# Computed density of states near the Fermi level and Fermi velocity for crystals of four elements

Using LDA in FLEUR, we calculated the density of states near the Fermi level and Fermi velocity of 8 crystals of four elements, and the results are collected in the table below. The crystal structures had already been relaxed with PBEsol before these calculations were made. The mean atomic mass needs no calculation of this kind, as it follows from the formula alone.

```json
[
  {"crystal": "InAuPdGe (P3m1)", "DOS within 0.2 eV of the Fermi level (states/eV per atom)": 0.41, "mean Fermi velocity (×10⁵ m/s)": 8.2, "mean atomic mass (u)": 123},
  {"crystal": "VAuSeO (Pmm2)", "DOS within 0.2 eV of the Fermi level (states/eV per atom)": 0.76, "mean Fermi velocity (×10⁵ m/s)": 2.7, "mean atomic mass (u)": 86},
  {"crystal": "InAuPdSn (P3m1)", "DOS within 0.2 eV of the Fermi level (states/eV per atom)": 0.49, "mean Fermi velocity (×10⁵ m/s)": 8.2, "mean atomic mass (u)": 134},
  {"crystal": "TiAlRhIr (P4mm)", "DOS within 0.2 eV of the Fermi level (states/eV per atom)": 0.79, "mean Fermi velocity (×10⁵ m/s)": 3.1, "mean atomic mass (u)": 92},
  {"crystal": "AlNiRuMo (P4mm)", "DOS within 0.2 eV of the Fermi level (states/eV per atom)": 0.73, "mean Fermi velocity (×10⁵ m/s)": 3.7, "mean atomic mass (u)": 71},
  {"crystal": "TiAlPtRu (P4mm)", "DOS within 0.2 eV of the Fermi level (states/eV per atom)": 0.52, "mean Fermi velocity (×10⁵ m/s)": 3.3, "mean atomic mass (u)": 93},
  {"crystal": "TaNbSiC (Pmm2)", "DOS within 0.2 eV of the Fermi level (states/eV per atom)": 0.58, "mean Fermi velocity (×10⁵ m/s)": 2.9, "mean atomic mass (u)": 78},
  {"crystal": "LiAgPtSn (F-43m)", "DOS within 0.2 eV of the Fermi level (states/eV per atom)": 0.31, "mean Fermi velocity (×10⁵ m/s)": 10.3, "mean atomic mass (u)": 107}
]
```

- LiAgPtSn has the highest Fermi velocity in the table, 10.3 ×10⁵ m/s, and VAuSeO the lowest Fermi velocity, 2.7 ×10⁵ m/s.
- As a loose trend, the Fermi velocity is lower in those crystals whose density of states near the Fermi level is higher.
- One pair that breaks the pattern is TiAlRhIr and VAuSeO. Although TiAlRhIr has a higher density of states near the Fermi level (0.79 states/eV per atom, compared with 0.76 states/eV per atom for VAuSeO), its Fermi velocity is higher (3.1 ×10⁵ m/s, compared with 2.7 ×10⁵ m/s).
- Those 3 crystals that contain aluminium come out at 3.4 ×10⁵ m/s for the mean Fermi velocity, and the remaining crystals at 6.5 ×10⁵ m/s.